# The density of states near the Fermi level and Fermi velocity of crystals that contain copper, calculated

Calculated values of density of states near the Fermi level and Fermi velocity follow for 12 crystals that contain copper. Method: PBEsol. Program: Quantum ESPRESSO. Relaxation of the structures was done first, with PBE. The column of mean atomic mass needs no calculation, only the formula.

```json
[
  {"crystal": "Al2Cu (Immm)", "mean atomic mass (u)": 39.2, "DOS within 0.2 eV of the Fermi level (states/eV per atom)": 0.347, "mean Fermi velocity (×10⁵ m/s)": 10.80},
  {"crystal": "Al2CoCu (P4/mmm)", "mean atomic mass (u)": 44.1, "DOS within 0.2 eV of the Fermi level (states/eV per atom)": 0.461, "mean Fermi velocity (×10⁵ m/s)": 4.87},
  {"crystal": "NiCu3 (I4/mmm)", "mean atomic mass (u)": 62.3, "DOS within 0.2 eV of the Fermi level (states/eV per atom)": 0.478, "mean Fermi velocity (×10⁵ m/s)": 5.44},
  {"crystal": "CuAuO2 (R-3m)", "mean atomic mass (u)": 73.1, "DOS within 0.2 eV of the Fermi level (states/eV per atom)": 0.499, "mean Fermi velocity (×10⁵ m/s)": 3.25},
  {"crystal": "CoCuAg2 (R3m)", "mean atomic mass (u)": 84.6, "DOS within 0.2 eV of the Fermi level (states/eV per atom)": 0.791, "mean Fermi velocity (×10⁵ m/s)": 3.93},
  {"crystal": "CoCuPt (I4mm)", "mean atomic mass (u)": 105.9, "DOS within 0.2 eV of the Fermi level (states/eV per atom)": 0.919, "mean Fermi velocity (×10⁵ m/s)": 3.29},
  {"crystal": "CuPt (P4/mmm)", "mean atomic mass (u)": 129.3, "DOS within 0.2 eV of the Fermi level (states/eV per atom)": 0.944, "mean Fermi velocity (×10⁵ m/s)": 3.98},
  {"crystal": "CoCu (NiAs type)", "mean atomic mass (u)": 61.2, "DOS within 0.2 eV of the Fermi level (states/eV per atom)": 1.007, "mean Fermi velocity (×10⁵ m/s)": 3.29},
  {"crystal": "Cu2Rh (I4/mmm)", "mean atomic mass (u)": 76.7, "DOS within 0.2 eV of the Fermi level (states/eV per atom)": 1.092, "mean Fermi velocity (×10⁵ m/s)": 3.08},
  {"crystal": "NiCu (P4/nmm)", "mean atomic mass (u)": 61.1, "DOS within 0.2 eV of the Fermi level (states/eV per atom)": 1.103, "mean Fermi velocity (×10⁵ m/s)": 2.55},
  {"crystal": "NiCu2Ru (Pmm2)", "mean atomic mass (u)": 71.7, "DOS within 0.2 eV of the Fermi level (states/eV per atom)": 1.104, "mean Fermi velocity (×10⁵ m/s)": 2.25},
  {"crystal": "NiCu2Ir (Pmm2)", "mean atomic mass (u)": 94.5, "DOS within 0.2 eV of the Fermi level (states/eV per atom)": 1.214, "mean Fermi velocity (×10⁵ m/s)": 2.40}
]
```

Al2Cu has the highest Fermi velocity in the table, at 10.80 ×10⁵ m/s, and NiCu2Ru the lowest, at 2.25 ×10⁵ m/s. Broadly, as the density of states near the Fermi level rises here, the Fermi velocity falls. CuPt and CuAuO2 are an exception. The density of states near the Fermi level of CuPt, 0.944 states/eV per atom, exceeds that of CuAuO2, 0.499 states/eV per atom, yet the Fermi velocity of CuPt is higher: 3.98 ×10⁵ m/s against 3.25 ×10⁵ m/s.